**Results on lattice parameter c, mean nearest-neighbour distance, lattice parameter b and formation energy for crystals of space group Pnma that contain palladium**

For 6 crystals of space group Pnma that contain palladium, the lattice parameter c, mean nearest-neighbour distance, lattice parameter b and formation energy have been calculated with PBE, using Quantum ESPRESSO 7.5. The results are collected in the table below.

```
crystal  c (Å)  mean nearest-neighbour distance (Å)  b (Å)  formation energy (eV/atom)
PdSi      6.20                                2.458   3.46                      −0.525
Pd2Ge     7.61                                2.486   3.76                      −0.517
NbPdSi    7.50                                2.519   3.78                      −0.688
PdGe      6.32                                2.519   3.61                      −0.451
AlPd2     7.88                                2.571   4.10                      −0.810
HfPdSi    7.61                                2.578   3.90                      −0.947
```

A larger lattice parameter c is, for the most part, accompanied by a larger lattice parameter b. Pd2Ge and NbPdSi form an exception: the larger lattice parameter c belongs to Pd2Ge (7.61 Å, compared with 7.50 Å), whereas its lattice parameter b (3.76 Å) is smaller than that of NbPdSi (3.78 Å). At the upper end of the range, AlPd2 reaches a lattice parameter c of 7.88 Å. At the lower end stands PdSi, with 6.20 Å.